Here are the calculated mean nearest-neighbour distance, formation energy and density of 9 crystals that contain oxygen. Method: SevenNet-l3i5, run in SevenNet.

| crystal | structure | mean nearest-neighbour distance (Å) | formation energy (eV/atom) | density (g/cm³) |
|---|---|---|---|---|
| ZrSiGe2O8 | Cmmm | 1.8861 | −2.1724 | 5.342 |
| MgCuGeSnO6 | R3 | 1.9765 | −1.5757 | 5.708 |
| La3LuCl4O4 | I4mm | 2.5607 | −3.1539 | 5.761 |
| Ba3ZrNb2O9 | P4/mmm | 2.2545 | −2.9052 | 6.271 |
| LuY5Ta2O14 | C2/m | 2.1032 | −3.3710 | 6.812 |
| NdTaO4 | P2/c | 2.0111 | −3.2177 | 7.955 |
| Cs2AuPtO6 | Fm-3m | 2.2449 | −0.2339 | 8.043 |
| YPb2BiO6 | Fm-3m | 2.3034 | −1.5158 | 8.383 |
| Hf2TiO6 | P-3m1 | 2.1287 | −3.2203 | 8.874 |

There is no clear trend between mean nearest-neighbour distance and formation energy among these crystals. Ba3ZrNb2O9 and Cs2AuPtO6 match closely in mean nearest-neighbour distance, at 2.2545 Å and 2.2449 Å. In formation energy they differ clearly, at −2.9052 eV/atom and −0.2339 eV/atom. Cs2AuPtO6 has the highest formation energy, at −0.2339 eV/atom. LuY5Ta2O14 has the lowest formation energy, at −3.3710 eV/atom.

Some of these crystals exist only on paper. The calculations do not show whether they can all be made.